## Table of distance to the site's neighbours and change in volume per atom for point defects in crystals that contain tellurium

Below are the distance to the site's neighbours and change in volume per atom of 16 point defects in crystals that contain tellurium. All values were calculated with PBEsol in the unnamed plane-wave code.

| crystal | crystal structure | defect | mean distance to neighbours (Å) | change in volume (%) |
|---|---|---|---|---|
| Ni3TeO6 | R3 | Nb-doped, cell of 40 atoms | 2.006 | -0.959 |
| Zn5CdTe6 | Cm | S-doped, cell of 24 atoms | 2.403 | -2.824 |
| MgZn5Te3S3 | Pm | Cu-doped, cell of 24 atoms | 2.455 | -1.426 |
| ZnTe | wurtzite | Ni-doped, cell of 36 atoms | 2.497 | -1.188 |
| Hg5Te2Se2S | Cm | Ga-doped, cell of 30 atoms | 2.534 | -0.747 |
| In2SnTe | I-42d | Ge-doped, cell of 32 atoms | 2.646 | -1.288 |
| InCuTe2 | I-42d | Al-doped, cell of 32 atoms | 2.663 | -1.193 |
| CdTe | P3_121 | Al-doped, cell of 24 atoms | 2.713 | -0.286 |
| Hf5Te4 | I4/m | Cl-doped, cell of 27 atoms | 2.768 | -1.429 |
| Ga2CuAgTe2Se2 | C2 | I-doped, cell of 40 atoms | 2.798 | 1.183 |
| ScTe | NiAs type | Ti-doped, +1% biaxial strain in the (0001) plane, cell of 36 atoms | 2.860 | -0.424 |
| Mn3Cd2Te5 | R3m | In-doped, cell of 30 atoms | 2.887 | 0.793 |
| Ge4Sn2Te3Se3 | Cm | 16.7% Sb | 2.926 | -1.207 |
| MgTe | wurtzite | Sn-doped, cell of 48 atoms | 3.047 | 1.115 |
| MgCu2GeTe4 | I-42m | Pb-doped, cell of 40 atoms | 3.076 | 3.742 |
| HgTe | zinc blende | 6.25% I | 3.113 | 1.785 |

A larger distance to the site's neighbours tended to go with a larger change in volume per atom. This did not hold for Cl-doped Hf5Te4 and Nb-doped Ni3TeO6. Cl-doped Hf5Te4 had a larger distance to the site's neighbours (2.768 Å, against 2.006 Å for Nb-doped Ni3TeO6), and yet its change in volume per atom was smaller: -1.429 % against -0.959 %. The smallest distance to the site's neighbours in the table belonged to Nb-doped Ni3TeO6 (2.006 Å), the largest to HgTe with 6.25% I (3.113 Å).